## A table of crystals of space group Fm-3m with their elastic constant C44 and maximum zone-centre phonon frequency without LO shift

We start from a table of 9 crystals of space group Fm-3m. The columns give the elastic constant C44 and maximum zone-centre phonon frequency without LO shift, which were obtained from SevenNet-0 calculations run in SevenNet 0.13.0.

```
crystal     C44 (GPa)  max. phonon at Γ, no LO shift (cm⁻¹)
BaTi2SnO6          96                                   747
Cs2LiLaI6           5                                   143
CaTi2SnO6          84                                   818
SrTi2SnO6          89                                   789
CoPt7              76                                   140
RbLi2BiI6           3                                   210
In6IrSi2O8         20                                   700
Ba2TiPbO6          71                                   644
In6IrSn2O8         10                                   520
```

As a rule, elastic constant C44 and maximum zone-centre phonon frequency without LO shift move together in this table. A higher elastic constant C44 tends to come with a higher maximum zone-centre phonon frequency without LO shift, though not in every case. Compare CoPt7 and In6IrSn2O8. CoPt7 has the higher elastic constant C44, 76 GPa against 10 GPa. But its maximum zone-centre phonon frequency without LO shift, 140 cm⁻¹, is lower than the 520 cm⁻¹ of In6IrSn2O8.

The same kind of exception turns up again for BaTi2SnO6 and CaTi2SnO6. Here BaTi2SnO6 has the higher elastic constant C44, 96 GPa against 84 GPa for CaTi2SnO6, yet its maximum zone-centre phonon frequency without LO shift of 747 cm⁻¹ is lower than the 818 cm⁻¹ found for CaTi2SnO6. Splitting the table helps here. The 4 crystals that contain titanium average 85 GPa in elastic constant C44, while the rest average 23 GPa. In the sequence CaTi2SnO6 84 GPa, SrTi2SnO6 89 GPa, BaTi2SnO6 96 GPa, only one element is replaced by the next one down its group, and each step raises the elastic constant C44.